The table covers 8 point defects in crystals that contain iridium. Each row gives density of states near the Fermi level and maximum atomic spin moment as calculated with PBEsol, using FLEUR MaX-R8.1.

```
crystal     crystal structure                                              defect  DOS within 0.4 eV of the Fermi level (states/eV per atom)  max. spin moment of an atom (μB)
Al2CoIr                P4/mmm                                              25% Au                                                      0.370                             0.595
Al4Co2NiIr             P4/mmm                          Pd-doped, cell of 32 atoms                                                      0.396                             0.462
Al4Co3Ir               P4/mmm                                            16.7% Mn                                                      0.511                             0.621
TiIr3              Cu3Au type                          Mn-doped, cell of 32 atoms                                                      0.723                             1.949
Mn2IrGe                 F-43m                                              25% Sb                                                      0.733                             3.051
Co2Ir                   P-3m1  12.5% Ni, −0.8% biaxial strain in the (0001) plane                                                      1.067                             1.738
Al2Co3Ir3               P-6m2                                            16.7% Ni                                                      1.199                             1.256
Co3Ir                   P-6m2                                              25% Mn                                                      1.224                             2.245
```

The density of states near the Fermi level is highest for Co3Ir with 25% Mn, at 1.224 states/eV per atom, and lowest for Al2CoIr with 25% Au, at 0.370 states/eV per atom. The maximum atomic spin moment and the density of states near the Fermi level mostly go together. A larger maximum atomic spin moment usually comes with a higher density of states near the Fermi level. Mn-doped TiIr3 and Al2Co3Ir3 with 16.7% Ni go against this: Mn-doped TiIr3 has the larger maximum atomic spin moment (1.949 μB against 1.256 μB), yet its density of states near the Fermi level is lower, 0.723 states/eV per atom against 1.199 states/eV per atom. Of the crystals in the table, 4 contain aluminium. Their mean density of states near the Fermi level is 0.619 states/eV per atom, against 0.937 states/eV per atom for the others.